## Calculated band gap and mean nearest-neighbour distance of films that contain zirconium

We calculated the band gap and mean nearest-neighbour distance of 9 films that contain zirconium with PBE, using SIESTA, and collected the results in the table below.

| crystal | crystal structure | film | band gap (eV) | mean nearest-neighbour distance (Å) |
|---|---|---|---|---|
| ZrHfO4(010) | Pmmn | 5.4 Å | 2.583 | 2.07 |
| ZrO2(101) | P4_2/nmc | 5.9 Å | 3.447 | 2.08 |
| ZrN(10-10) | NiAs type | 11.0 Å | 0.000 | 2.26 |
| ZrCo2Si2(100) | I4/mmm | 5.6 Å | 0.000 | 2.35 |
| ZrTiSi2(010) | – | 8 Å, Zr at the surface | 0.000 | 2.64 |
| Zr3Sb2As(001) | – | 8 Å, As at the surface | 0.000 | 2.83 |
| Zr2ZnPd(110) | – | 10 Å, Pd at the surface | 0.000 | 2.86 |
| Zr3PbSb2(001) | – | 8 Å, Pb at the surface | 0.000 | 2.93 |
| Zr3Hf(0001) | P6_3/mmc | 10.2 Å | 0.000 | 3.05 |

The mean nearest-neighbour distance is largest for Zr3Hf(0001) (3.05 Å) and smallest for ZrHfO4(010) (2.07 Å). On the whole, the mean nearest-neighbour distance drops as the band gap rises, though not in every case. ZrO2(101) and ZrHfO4(010) run the other way. The band gap of ZrO2(101), at 3.447 eV, is larger than the 2.583 eV of ZrHfO4(010), yet the mean nearest-neighbour distance of ZrO2(101) is larger, at 2.08 Å against 2.07 Å.